**A table of calculated Fermi velocity and density of states near the Fermi level for crystals of space group P4/mmm**

The table lists the Fermi velocity and density of states near the Fermi level of 7 crystals of space group P4/mmm, calculated with PW91 in ABINIT 10.8.3. Prior to these calculations, the structures were relaxed with PBE. Values of the mean atomic mass were taken from the formula of each crystal rather than from the calculations.

```
crystal,mean Fermi velocity (×10⁵ m/s),mean atomic mass (u),DOS within 0.2 eV of the Fermi level (states/eV per atom)
HfTa,4.4,180,1.385
TaNb,5.5,137,1.230
TiW,3.9,116,1.203
TiTa,3.6,114,1.564
ScTa,3.3,113,1.273
FeNi,4.6,57,0.625
Al2CoCu,5.7,44,0.376
```

Crystals with a higher density of states near the Fermi level mostly showed a lower Fermi velocity. The tendency did not hold for HfTa compared with TiW: with a higher density of states near the Fermi level (1.385 states/eV per atom against 1.203 states/eV per atom), HfTa had a higher Fermi velocity, 4.4 ×10⁵ m/s against 3.9 ×10⁵ m/s. The extremes of the density of states near the Fermi level were 1.564 states/eV per atom for TiTa and 0.376 states/eV per atom for Al2CoCu. The mean density of states near the Fermi level was 1.363 states/eV per atom among the 4 crystals that contain tantalum and 0.735 states/eV per atom among the others.